Using VASP at the HSE12 level, we calculated the minimum direct gaps of 14 crystals that contain oxygen. The table summarizes the results. Before the calculations, each crystal structure was relaxed with HSE06. Unlike the other columns, the mean atomic mass comes directly from the formula, not from the calculations.

\begin{tabular}{lrr}
\hline
crystal & mean atomic mass (u) & minimum direct gap (eV) \\
\hline
Sr2NbAlO6 (P4/mmm) & 39.1 & 2.92 \\
BaCu2O2 (I4\_1/amd) & 59.3 & 3.08 \\
Li3AlGa2O6 (Cm) & 23.6 & 3.32 \\
SnO2 (rutile) & 50.2 & 3.44 \\
SrCu2O2 (I4\_1/amd) & 49.3 & 3.69 \\
TaNO (P2\_1/c) & 70.3 & 3.73 \\
BaTi2PbO6 (Pmm2) & 53.6 & 3.79 \\
BaSrTi2O6 (Pmm2) & 41.7 & 4.36 \\
BaCaTi2O6 (Pmm2) & 36.9 & 4.45 \\
TiO2 (Pnma) & 26.6 & 4.76 \\
SrO2 (Cmcm) & 39.9 & 5.35 \\
GaHO2 (Pnma) & 25.7 & 6.02 \\
HfO2 (P2\_1/c) & 70.2 & 6.21 \\
HfO2 (P4\_2/nmc) & 70.2 & 6.94 \\
\hline
\end{tabular}

With 6.94 eV, HfO2 (P4_2/nmc) shows the largest minimum direct gap. Sr2NbAlO6 shows the smallest, with 2.92 eV. No consistent trend connects the minimum direct gap with the mean atomic mass here. With similar minimum direct gaps of 3.69 eV and 3.73 eV, SrCu2O2 and TaNO still differ markedly in mean atomic mass: 49.3 u against 70.3 u.